# Results for crystals that contain palladium: elastic constant C44, Young's modulus and transverse speed of sound

The 10 crystals that contain palladium in the following table were each treated with PET-OMAD-S in UPET, and the table shows the calculated elastic constant C44, Young's modulus and transverse speed of sound.

| crystal | C44 (GPa) | Young's modulus (GPa) | transverse speed of sound (km/s) |
|---|---|---|---|
| Pd2SnBi (P-6m2) | 47 | 70 | 1.528 |
| PdPtPbSb (P3m1) | 39 | 83 | 1.554 |
| CaPdTe (I4_1md) | 11 | 48 | 1.669 |
| In3Pd2 (P-3m1) | 35 | 99 | 1.977 |
| Cu5PdSn6 (P-3m1) | 48 | 92 | 2.015 |
| SrPd2 (cubic Laves) | 43 | 93 | 2.035 |
| PdIrO2 (R-3m) | 36 | 137 | 2.115 |
| ZnAl4Pd (I422) | 23 | 82 | 2.476 |
| AlPd (CsCl type) | 82 | 144 | 2.605 |
| BePd2 (I4/mmm) | 69 | 189 | 2.651 |

If the crystals are compared in pairs, the one with the higher transverse speed of sound usually also has the higher Young's modulus. Compare ZnAl4Pd with In3Pd2: ZnAl4Pd has the higher transverse speed of sound (2.476 km/s against 1.977 km/s) but the lower Young's modulus (82 GPa against 99 GPa). At the top of the range for transverse speed of sound is BePd2, with 2.651 km/s. At the bottom is Pd2SnBi, with 1.528 km/s.